**The lattice parameter a and band gap of crystals of space group Imm2 that contain selenium**

For 7 crystals of space group Imm2 that contain selenium we tabulate the lattice parameter a and band gap. These are computed results, obtained with LDA using SIESTA. The column of mean atomic masses needs no calculation, since it comes straight from the formula.

```
crystal	a (Å)	band gap (eV)	mean atomic mass (u)
Nb2WSnSe8	3.4195	0.000	93.3
Mo2Te3Se	3.4462	0.631	108.9
Cu2GeSe3	4.0075	0.000	72.8
In2Se3	4.0361	0.000	93.3
Zn2PbTe2Se	4.2669	0.811	112.0
Cd2PbTe2Se	4.4808	0.965	127.7
Hg2PbTe2Se	4.5572	0.546	157.1
```

The mean atomic mass and the band gap tend to rise together: a higher mean atomic mass mostly goes with a larger band gap. The trend does not hold for Hg2PbTe2Se and Zn2PbTe2Se. Although the mean atomic mass of Hg2PbTe2Se is higher (157.1 u against 112.0 u), its band gap of 0.546 eV is smaller than the 0.811 eV of Zn2PbTe2Se.

Of the crystals in the table, 4 contain tellurium. Their band gap averages 0.738 eV, against 0.000 eV for the others. The series Zn2PbTe2Se 0.811 eV, Cd2PbTe2Se 0.965 eV, Hg2PbTe2Se 0.546 eV replaces one element by the next one down its group, and the band gap goes up at some steps and down at others.